**Calculated mean nearest-neighbour distance and surface energy of films with (010) faces**

The table below lists the mean nearest-neighbour distance and surface energy of 9 films with (010) faces, all calculated with PET-OMAD-S in UPET 0.3.1.

```
crystal,crystal structure,film,mean nearest-neighbour distance (Å),surface energy (J/m²)
PdPtSi2(010),Pmc2_1,12.2 Å,2.3965,2.12
WMo(010),Cmmm,13.4 Å,2.6746,3.24
Ti3MoN2(010),Imm2,8.3 Å,2.0010,1.97
TiNb2N3(010),Cmcm,22.9 Å,2.1410,2.02
AgAu2Sn(010),Cmcm,10.2 Å,2.8735,0.53
HfTa2C3(010),Immm,6.7 Å,2.1857,1.80
Cu2SnS3(010),Cc,5.8 Å,2.2662,0.45
ZrTiSi2(010),Pmc2_1,10.3 Å,2.5111,2.33
Al3InN4(010),Cm,6.4 Å,1.8633,1.88
```

Within this set, the mean nearest-neighbour distance and the surface energy do not follow each other in any clear way. With 3.24 J/m², WMo(010) shows the highest surface energy of the set, whereas Cu2SnS3(010), at 0.45 J/m², shows the lowest surface energy.